### Mean nearest-neighbour distance, formation energy and density of crystals of space group Cmmm

The mean nearest-neighbour distance, formation energy and density in this table were calculated for 16 crystals of space group Cmmm with r2SCAN. The calculations were run in the unnamed plane-wave code. The mean atomic mass is included for comparison. It follows from the formula and was not calculated.

| crystal | mean nearest-neighbour distance (Å) | mean atomic mass (u) | formation energy (eV/atom) | density (g/cm³) |
|---|---|---|---|---|
| Ta3NbC4 | 2.2246 | 85.47 | −0.73 | 12.74 |
| TaNb3Se8 | 2.5423 | 90.95 | −0.77 | 6.44 |
| CoNi3Si8 | 2.2989 | 38.31 | −0.40 | 4.99 |
| Ta5V | 2.7776 | 159.28 | 0.04 | 15.26 |
| NbWMo2 | 2.7260 | 117.16 | −0.06 | 12.00 |
| ZrTi2Pb3O9 | 2.0898 | 63.50 | −2.56 | 8.12 |
| YGa3N4 | 2.1283 | 44.26 | −0.51 | 6.82 |
| GaAu | 2.6158 | 133.35 | −0.09 | 11.89 |
| CoW7 | 2.6993 | 168.23 | 0.11 | 18.10 |
| NbOsO4 | 2.0074 | 57.86 | −1.87 | 8.52 |
| In3Pb | 3.2908 | 137.91 | 0.00 | 8.29 |
| Hf3CN2 | 2.2718 | 95.92 | −1.69 | 13.40 |
| MoTeO6 | 1.8902 | 39.94 | −1.43 | 4.55 |
| FeNi6Pt | 2.4772 | 75.39 | −0.09 | 11.01 |
| SrNi2O3 | 1.9808 | 42.17 | −1.64 | 5.46 |
| TiW2 | 2.6902 | 138.52 | −0.03 | 14.46 |

The mean nearest-neighbour distance and the formation energy tend to rise together: a larger mean nearest-neighbour distance usually comes with a higher formation energy. ZrTi2Pb3O9 goes against this trend. Its mean nearest-neighbour distance is larger than that of MoTeO6, 2.0898 Å against 1.8902 Å. Yet its formation energy is lower, −2.56 eV/atom against −1.43 eV/atom. TaNb3Se8 and CoNi3Si8 form a further exception. The mean nearest-neighbour distance of TaNb3Se8 is larger (2.5423 Å versus 2.2989 Å), while its formation energy (−0.77 eV/atom) is lower than that of CoNi3Si8 (−0.40 eV/atom).